# Crystals of space group I-4m2 that contain sulfur, calculated mean nearest-neighbour distance, minimum optical phonon frequency, maximum zone-centre phonon frequency without LO shift and density

We calculated the mean nearest-neighbour distance, minimum optical phonon frequency, maximum zone-centre phonon frequency without LO shift and density of 11 crystals of space group I-4m2 that contain sulfur with PBE, using VASP. The results are collected in the table.

| crystal | mean nearest-neighbour distance (Å) | min. optical phonon at Γ (cm⁻¹) | max. phonon at Γ, no LO shift (cm⁻¹) | density (g/cm³) |
|---|---|---|---|---|
| MgZn2SeS2 | 2.41 | 65.04 | 350.62 | 3.71 |
| RbZn2AsS | 2.52 | 28.14 | 314.74 | 3.86 |
| MgCd2S3 | 2.52 | 52.32 | 336.52 | 3.82 |
| ZrHfS4 | 2.53 | 36.77 | 318.97 | 4.57 |
| Mg3Se2S | 2.54 | 73.21 | 343.96 | 2.85 |
| ZnCd2Se2S | 2.54 | 48.64 | 258.36 | 5.03 |
| CdHg4S5 | 2.59 | 23.66 | 257.10 | 6.65 |
| RbMg2AsS | 2.61 | 46.21 | 396.32 | 2.57 |
| Hg5Se3S2 | 2.65 | 18.74 | 225.63 | 7.40 |
| Mg3Te2S | 2.66 | 49.79 | 308.52 | 3.31 |
| ZnPb2Se2S | 2.70 | -35.63 | 224.63 | 5.65 |

Hg5Se3S2 came out with the highest density, 7.40 g/cm³, while RbMg2AsS had the lowest density, 2.57 g/cm³. In most cases, the crystals with the higher density showed the lower maximum zone-centre phonon frequency without LO shift. MgCd2S3 and Mg3Te2S went against the tendency. The density was higher for MgCd2S3 (3.82 g/cm³) than for Mg3Te2S (3.31 g/cm³), while the maximum zone-centre phonon frequency without LO shift of MgCd2S3 (336.52 cm⁻¹) was higher than that of Mg3Te2S (308.52 cm⁻¹). PBE typically overestimates volumes slightly, so its densities are slightly low. We recorded imaginary phonon frequencies as negative numbers in the table. Any such value indicated that the structure was not stable as it stood.